### Change in volume per atom and distance to the site's neighbours across sodium-doped crystals that contain oxygen

The table lists 7 sodium-doped crystals that contain oxygen with their change in volume per atom and distance to the site's neighbours. I calculated all values with r2SCAN+D3(BJ) in the unnamed code.

| crystal | crystal structure | defect | change in volume (%) | mean distance to neighbours (Å) |
|---|---|---|---|---|
| SrCaTi2O6 | I-42m | Na-doped, cell of 40 atoms | -0.527 | 2.75 |
| Ca2Nb2O7 | Fd-3m | Na-doped, cell of 44 atoms | 0.032 | 2.34 |
| Ta2O5 | Cmmm | Na-doped, cell of 28 atoms | 1.078 | 2.30 |
| LiTaO3 | R3c | Na-doped, cell of 40 atoms | 2.051 | 2.29 |
| TiO2 | I4_1/amd | Na-doped, cell of 54 atoms | 3.002 | 2.27 |
| MgGeO3 | R-3 | Na-doped, cell of 40 atoms | 1.583 | 2.21 |
| SiO2 | P4_2/mnm | Na-doped, cell of 48 atoms | 3.026 | 2.02 |

- Crystals with a larger change in volume per atom mostly have a smaller distance to the site's neighbours, though not in every case.
- I note an exception in Na-doped LiTaO3 and Na-doped MgGeO3. The change in volume per atom is 2.051 % for Na-doped LiTaO3 and 1.583 % for Na-doped MgGeO3, and the distance to the site's neighbours is 2.29 Å and 2.21 Å, so the distance to the site's neighbours of Na-doped LiTaO3 is larger.
- Na-doped SiO2 has the largest change in volume per atom here (3.026 %), while Na-doped SrCaTi2O6 has the smallest (-0.527 %).